### A table of band gap, volume per atom and effective electron mass for crystals of space group R-3m that contain oxygen

This table collects calculated band gap, volume per atom and effective electron mass for 15 crystals of space group R-3m that contain oxygen, obtained with PBE in Quantum ESPRESSO.

```
crystal     band gap (eV)  volume per atom (Å³)  electron mass (mₑ)
HgPb2B2O6            1.45                 13.90               0.402
Sr2HgB2O6            1.18                 13.55               0.360
Zr4HfO10             3.36                 11.12               0.901
Cs2Ga2SO3            1.91                 22.90               0.225
MgZn4O5              1.27                 10.05               0.207
LiBiO2               1.20                 13.79               0.377
Mg4MnO5              0.96                  9.97               1.634
KAsO2                0.54                 14.72               0.371
Mg3ZnO4              3.14                  9.76               0.332
CuScO2               2.22                 13.02               0.717
CuCrO2               1.00                 11.19               0.748
Ca2HgB2O6            1.00                 12.75               0.342
Sr2Pt3O8             0.58                 14.68               2.079
K2ZrB2O6             3.55                 13.37               1.097
La3YZr4O14           3.72                 14.26               0.863
```

The volume per atom ranges from 9.76 Å³ for Mg3ZnO4 to 22.90 Å³ for Cs2Ga2SO3. Comparing the volume per atom with the band gap across the table reveals no clear pattern. The volume per atom is almost equal for Sr2HgB2O6 and K2ZrB2O6, at 13.55 Å³ and 13.37 Å³, while the band gap differs clearly, at 1.18 eV and 3.55 eV.

The band gaps here come from PBE, which usually gives smaller values than measurements.